# Mean nearest-neighbour distance, net spin moment per atom and density of crystals that contain manganese

This table holds mean nearest-neighbour distance, net spin moment per atom and density for 10 crystals that contain manganese. The values come from PBE calculations in VASP 6.6.1. The column for mean atomic mass is derived from the formula alone. Whether every crystal listed can be made is not settled by these calculations. Some are known only on paper.

| crystal | mean nearest-neighbour distance (Å) | net moment per atom (μB) | density (g/cm³) | mean atomic mass (u) |
|---|---|---|---|---|
| MgMnS2 (C2/m) | 2.60 | 0.000 | 3.38 | 35.84 |
| MnFe4Ni3Pd2 (P4mm) | 2.56 | 1.741 | 8.82 | 66.72 |
| MnCo2Pt (P4mm) | 2.52 | 1.705 | 12.02 | 91.97 |
| Mn3Al3Rh2 (P-6m2) | 2.51 | 1.329 | 6.13 | 56.45 |
| Mn2CoCuGeSn (P-6m2) | 2.50 | 1.094 | 8.27 | 70.62 |
| MnFe2Ni (P4mm) | 2.43 | 0.846 | 8.65 | 56.33 |
| Ba2MnSnO6 (P4/mmm) | 2.16 | 0.300 | 6.69 | 54.43 |
| CaMnSnO4 (Imma) | 2.14 | 0.707 | 4.68 | 39.67 |
| Mn3CoB2 (Fmm2) | 2.13 | 0.473 | 7.70 | 40.89 |
| LiMn2N2F2 (Cm) | 1.88 | 1.000 | 3.73 | 26.12 |

MnFe4Ni3Pd2 has the largest net spin moment per atom in the table (1.741 μB), and MgMnS2 has the smallest (0.000 μB). Crystals with a larger net spin moment per atom mostly have a higher mean atomic mass. Compare LiMn2N2F2 and Ba2MnSnO6: the net spin moment per atom is 1.000 μB against 0.300 μB, the mean atomic mass 26.12 u against 54.43 u, so LiMn2N2F2 combines a larger net spin moment per atom with a mean atomic mass that is lower.